We ran AM05 calculations in SIESTA 5.4.2 on 8 crystals of the CsCl type, and what you see in the table are the resulting density of states near the Fermi level, Fermi velocity and degree of spin polarisation near the Fermi level. You get the mean atomic mass straight from the formula, so it isn't a calculated result.

| crystal | DOS within 0.2 eV of the Fermi level (states/eV per atom) | mean Fermi velocity (×10⁵ m/s) | degree of spin polarisation (%) | mean atomic mass (u) |
|---|---|---|---|---|
| FePt | 1.50 | 3.006 | 82.1 | 125 |
| FePd | 1.54 | 2.653 | 84.2 | 81 |
| CoNi | 1.86 | 2.112 | 79.5 | 59 |
| FeNi | 1.63 | 2.550 | 79.5 | 57 |
| TiCu | 1.75 | 2.079 | 1.7 | 56 |
| VFe | 1.35 | 2.736 | 60.8 | 53 |
| CoSi | 0.94 | 2.594 | 47.0 | 44 |
| MgMn | 0.81 | 3.723 | 42.5 | 40 |

Now compare degree of spin polarisation near the Fermi level with mean atomic mass: crystals with a higher degree of spin polarisation near the Fermi level mostly have a higher mean atomic mass too. Not every crystal fits, though. CoSi has a degree of spin polarisation near the Fermi level of 47.0 % against 1.7 % for TiCu, but its mean atomic mass, at 44 u, is lower than the 56 u of TiCu. Now follow one series down a group of the periodic table: FeNi 79.5 %, FePd 84.2 %, FePt 82.1 %. Here the degree of spin polarisation near the Fermi level doesn't move in one direction all the way.